The values below are calculated with PBE+D3 in SIESTA and cover the effective hole mass and band gap of 7 crystals of space group Cm that contain phosphorus. The structures come from a prior relaxation with PBEsol. The mean atomic mass follows from the formula alone and is not a result of the calculations.

| crystal | hole mass (mₑ) | band gap (eV) | mean atomic mass (u) |
|---|---|---|---|
| Ga6SbAs2P3 | 0.172 | 0.341 | 65.2 |
| Al3In2As2P3 | 0.383 | 1.097 | 55.3 |
| Al8AsP7 | 0.310 | 0.604 | 31.7 |
| In8AsP7 | 0.139 | 0.614 | 75.6 |
| Ga3SbAsP | 0.102 | 0.344 | 72.8 |
| Al7Ga2As6P3 | 0.247 | 1.440 | 48.4 |
| Ga8AsP7 | 0.212 | 0.762 | 53.1 |

In most cases, the crystal with the higher mean atomic mass has the smaller effective hole mass. The tendency does not hold for Al3In2As2P3 and Al7Ga2As6P3. With a mean atomic mass of 55.3 u, Al3In2As2P3 exceeds Al7Ga2As6P3 (48.4 u) in this respect, but its effective hole mass of 0.383 mₑ is larger than that of Al7Ga2As6P3, which is 0.247 mₑ.